The table below lists the effective electron mass and band gap of 11 crystals that contain indium, which I calculated with optB88-vdW in CP2K 2026.2. All calculations used structures that had previously been relaxed with PBE. The mean atomic mass in the table is not a result of the calculations but follows directly from the chemical formula.

| crystal | structure | electron mass (mₑ) | mean atomic mass (u) | band gap (eV) |
|---|---|---|---|---|
| InBN2 | R3m | 0.16 | 38 | 0.82 |
| Sc5InN6 | C2/m | 0.36 | 35 | 0.79 |
| YSc4Al4InN10 | P-1 | 0.45 | 32 | 1.04 |
| Sc5InN6 | Cmmm | 0.29 | 35 | 0.42 |
| GaInO3 | R32 | 0.16 | 47 | 1.35 |
| GaInBN3 | P3m1 | 0.16 | 40 | 0.77 |
| Al3InAs4 | R3m | 0.07 | 62 | 0.77 |
| Al4In3As2P5 | Cm | 0.11 | 54 | 1.07 |
| Sc2Ga2InN5 | R-3m | 0.33 | 41 | 0.97 |
| Sc2Al2GaInN6 | C2 | 0.57 | 34 | 1.79 |
| Al2GaInO6 | R3 | 0.30 | 33 | 2.88 |

In this set, the effective electron mass is largest for Sc2Al2GaInN6 and smallest for Al3InAs4. The effective electron mass and the mean atomic mass mostly move in opposite directions in this table: a larger effective electron mass usually goes with a lower mean atomic mass. For Sc5InN6 (C2/m) and Al2GaInO6, the trend is reversed: Sc5InN6 (C2/m) has the larger effective electron mass of the two (0.36 mₑ and 0.30 mₑ), but the mean atomic mass of Sc5InN6 (C2/m) (35 u) is higher than that of Al2GaInO6 (33 u). Another exception concerns Sc2Ga2InN5 and InBN2. Although the effective electron mass of Sc2Ga2InN5 is larger (0.33 mₑ compared with 0.16 mₑ), its mean atomic mass (41 u) is higher than that of InBN2 (38 u).